### Calculated outward shift of the neighbours and defect formation energy for point defects in crystals that contain silicon

Calculations with PET-OMat-S in UPET 0.3.1 were carried out for 16 point defects in crystals that contain silicon, and the resulting outward shift of the neighbours and defect formation energy are tabulated below.

\begin{tabular}{lrrrr}
\hline
crystal & crystal structure & defect & mean outward shift of neighbours (Å) & defect formation energy (eV) \\
\hline
Ti2PdIrSi4 & Pm & Ir vacancy, cell of 31 atoms & -0.14 & 1.646 \\
TaSi2 & P6\_222 & Si vacancy (site 1 of 2), cell of 26 atoms & -0.03 & 1.777 \\
SiGe5 & Imm2 & Ge vacancy (next to 2 Ge and 2 Si), cell of 29 atoms & -0.31 & 2.953 \\
Si9Ge & R3m & Si-on-Ge antisite, cell of 40 atoms & -0.03 & -0.085 \\
CoIrSi4 & P4/mmm & Si-on-Co antisite, cell of 24 atoms & 0.17 & 2.531 \\
Ni2PdPtSi4 & Pm & Ni-on-Pd antisite, cell of 32 atoms & -0.06 & 0.001 \\
ZrHfSi2O8 & I-4 & Zr vacancy, cell of 59 atoms & 0.20 & 15.879 \\
WMoSiC & P3m1 & W vacancy, cell of 35 atoms & 0.11 & 2.316 \\
SiO2 & rutile & O vacancy, cell of 23 atoms & -0.06 & 2.447 \\
Si2CO6 & C2 & Si-on-C antisite, cell of 36 atoms & 0.21 & -5.221 \\
Ru5Si3 & Pbam & Ru vacancy (next to 8 Ru and 6 Si), cell of 31 atoms & 0.00 & 1.332 \\
TiPtSi & half-Heusler & Ti-on-Pt antisite, cell of 24 atoms & 0.00 & 4.523 \\
Pt4SiGe & Cmmm & Ge vacancy, cell of 23 atoms & -0.08 & 1.834 \\
CdSiSnO5 & C2/c & Si-on-Sn antisite, cell of 48 atoms & -0.23 & -2.067 \\
WMoSi3Ge & P4mm & Mo-on-W antisite, cell of 24 atoms & 0.00 & -0.467 \\
Li15Si4 & I-43d & Li vacancy (13-fold site), cell of 37 atoms & -0.05 & 1.147 \\
\hline
\end{tabular}

The outward shift of the neighbours ranges from -0.31 Å for the Ge vacancy in SiGe5 to 0.21 Å for the Si-on-C antisite in Si2CO6. For these crystals, the defect formation energy shows no clear dependence on the outward shift of the neighbours.

With atoms exchanged with the pure elements as reference, the energies of the neutral defects are given.